Crystals of space group Cmmm and their calculated minimum direct gap and lattice parameter a

This table reports calculated minimum direct gap and lattice parameter a for 15 crystals of space group Cmmm. The calculations used revPBE in SIESTA.

| crystal | minimum direct gap (eV) | a (Å) |
|---|---|---|
| NaLaHf2O6 | 3.3 | 8.15 |
| NaLaZr2O6 | 3.0 | 8.19 |
| Ti2SnPb3O9 | 2.5 | 5.73 |
| HfTi2Pb3O9 | 2.2 | 5.74 |
| ZrTi2Pb3O9 | 2.2 | 5.75 |
| SiGeO4 | 2.1 | 6.17 |
| BaCa2Ti3O9 | 2.0 | 5.61 |
| BaSr2Ti3O9 | 2.0 | 5.65 |
| BaTi3Pb2O9 | 1.9 | 5.68 |
| HfSnO4 | 1.8 | 6.90 |
| HfSiO4 | 1.8 | 6.39 |
| ZrSiO4 | 1.3 | 6.43 |
| SnSiO4 | 1.2 | 6.37 |
| HfGeO4 | 1.2 | 6.62 |
| TiSiO4 | 1.0 | 6.32 |

Sorting the crystals by lattice parameter a does not produce any clear ordering in minimum direct gap. The mean minimum direct gap is 1.5 eV among the 5 crystals that contain silicon and 2.2 eV among the remainder.